# Comparison of crystals that contain selenium by formation energy and density

The table lists the formation energy and density of 16 crystals that contain selenium, calculated with rev-vdW-DF2 in CP2K 2026.2.

\begin{tabular}{lrrr}
\hline
crystal & structure & formation energy (eV/atom) & density (g/cm³) \\
\hline
ReSeS & Pm & -0.3509 & 8.47 \\
Ta2WMoSe8 & Imm2 & -0.6986 & 8.09 \\
ZrW3Se8 & Pmm2 & -0.6413 & 8.03 \\
W3MoTe3SeS4 & Pm & -0.5770 & 7.95 \\
W3MoSe4S4 & Pm & -0.8117 & 7.77 \\
ReSnSe2S2 & P3m1 & -0.1105 & 6.67 \\
Hf3SeS5 & P31m & -1.7441 & 6.46 \\
Mo2Se3S & P3m1 & -0.7500 & 6.35 \\
Nb2WMoSe4S4 & Pm & -0.9417 & 6.26 \\
Mo4TeSe3S4 & Pm & -0.7931 & 5.98 \\
WSe3 & P6/mmm & 0.2679 & 5.35 \\
BaSe3 & P-42\_1m & -1.1023 & 5.34 \\
Cd6TeSe2S3 & P3m1 & -0.6033 & 5.09 \\
SnSeS & Pm & -0.3657 & 5.02 \\
ZrSn2Se3S3 & P3m1 & -0.7368 & 4.97 \\
NaLiSc2Se4 & P4/mmm & -1.4799 & 4.30 \\
\hline
\end{tabular}

The density and the formation energy show no clear relation in this table. The lowest density, 4.30 g/cm³, belongs to NaLiSc2Se4, and the highest, 8.47 g/cm³, to ReSeS.